Calculated band gaps of crystals of space group P-3m1 that contain oxygen

For 11 crystals of space group P-3m1 that contain oxygen, the table gives the band gaps obtained from SCAN calculations in VASP. Structures used here come from an earlier relaxation with r2SCAN. Unlike the other columns, the mean atomic mass comes from the formula rather than from the calculations.

| crystal | band gap (eV) | mean atomic mass (u) |
|---|---|---|
| SiCO4 | 2.41 | 17.3 |
| TiSiO4 | 3.69 | 23.3 |
| SiGeO4 | 4.67 | 27.5 |
| SnSiO4 | 2.35 | 35.1 |
| ZnCu2O3 | 0.00 | 40.1 |
| Ba2CaTi3O9 | 2.17 | 40.2 |
| Ba2CaZr3O9 | 3.75 | 48.8 |
| Ba3CaRu2O9 | 0.00 | 53.2 |
| Ba2CaHf3O9 | 4.11 | 66.3 |
| Ba2CaPb3O9 | 0.00 | 72.0 |
| Nb2Pb4O9 | 2.59 | 77.2 |

Down one group of the periodic table, the series Ba2CaTi3O9 2.17 eV, Ba2CaZr3O9 3.75 eV, Ba2CaHf3O9 4.11 eV shows a band gap that increases at each step. Between the band gap and the mean atomic mass, no clear relation can be seen in these results. The 4 crystals that contain silicon have a mean band gap of 3.28 eV, the others one of 1.80 eV.